### Effective electron mass and minimum direct gap for a set of crystals with the cubic perovskite structure

The following values of effective electron mass and minimum direct gap were calculated for 6 crystals with the cubic perovskite structure with WC, using Elk. Prior to these calculations, the structures were relaxed with PBE. Unlike the other columns, the mean atomic mass follows directly from the formula.

| crystal | electron mass (mₑ) | mean atomic mass (u) | minimum direct gap (eV) |
|---|---|---|---|
| KZnF3 | 0.44 | 32 | 5.04 |
| KCdF3 | 0.45 | 42 | 4.40 |
| YAlO3 | 0.46 | 33 | 3.40 |
| BaZrO3 | 0.50 | 55 | 3.33 |
| KMgF3 | 0.51 | 24 | 7.20 |
| KCaF3 | 0.57 | 27 | 6.36 |

The mean atomic mass is mostly lower where the minimum direct gap is larger, though not in every case. KCdF3 and YAlO3 run against this tendency: KCdF3 has the larger minimum direct gap (4.40 eV against 3.40 eV), yet its mean atomic mass is higher (42 u against 33 u).